# Data set of volume per atom and density for crystals that contain magnesium

For 8 crystals that contain magnesium, the table reports the volume per atom and density. These are calculated values: VASP 6.6.1 was used with PBE throughout. Unlike the other columns, the mean atomic mass was not calculated but taken from the formula of each crystal.

```
crystal	structure	volume per atom (Å³)	mean atomic mass (u)	density (g/cm³)
MgCdS4	I4/mmm	23.3	44.16	3.1
MgSiSe3	cubic perovskite	23.1	57.86	4.2
Mg2Ti2O3	P6/mmm	22.0	27.48	2.1
MgHf2	P6/mmm	21.9	127.10	9.6
MgS	Amm2	18.6	28.18	2.5
MgZn2O3	P6mm	17.6	33.84	3.2
Mg3ZnO4	P4/mmm	9.7	25.29	4.3
MgB5	R3m	8.2	13.06	2.7
```

Crystals with a larger volume per atom mostly have a higher mean atomic mass as well, though not in every case. MgCdS4 and MgHf2 go against this tendency. The volume per atom of MgCdS4 (23.3 Å³) is larger than that of MgHf2 (21.9 Å³), yet its mean atomic mass (44.16 u) is lower than the mean atomic mass of MgHf2 (127.10 u). Another case is Mg2Ti2O3, whose volume per atom of 22.0 Å³ is larger than the 17.6 Å³ of MgZn2O3, while its mean atomic mass, 27.48 u, is lower than the 33.84 u of MgZn2O3. The largest volume per atom in the table belongs to MgCdS4, at 23.3 Å³. The smallest belongs to MgB5, at 8.2 Å³.

With PBE, volumes usually come out a little larger than measured, which makes the densities a little too low.